Computed values of density, formation energy and Fermi velocity for crystals of space group P4/mmm

Listed below are 9 crystals of space group P4/mmm with their density, formation energy and Fermi velocity. The values were calculated in VASP 6.6.1 at the SCAN level.

| crystal | density (g/cm³) | formation energy (eV/atom) | mean Fermi velocity (×10⁵ m/s) |
|---|---|---|---|
| Li3La | 2.41 | 0.265 | 1.814 |
| NaP | 2.58 | -0.144 | 11.381 |
| TiAl | 3.87 | -0.448 | 4.147 |
| NaAs | 4.15 | -0.335 | 12.370 |
| GaInSe2 | 6.19 | -0.394 | 8.564 |
| TiNbCN | 6.65 | -1.260 | 7.433 |
| TaVC2 | 10.54 | -0.545 | 5.511 |
| TaNbC2 | 11.16 | -0.639 | 9.032 |
| TaNbCN | 11.36 | -0.762 | 8.526 |

The highest formation energy in the table, 0.265 eV/atom, was found for Li3La. The lowest, -1.260 eV/atom, was found for TiNbCN. Crystals with a higher density mostly had a lower formation energy. One counterexample was TaNbC2, whose density of 11.16 g/cm³ was higher than that of TiNbCN, at 6.65 g/cm³. Its formation energy, -0.639 eV/atom, was nevertheless higher than the -1.260 eV/atom found for TiNbCN.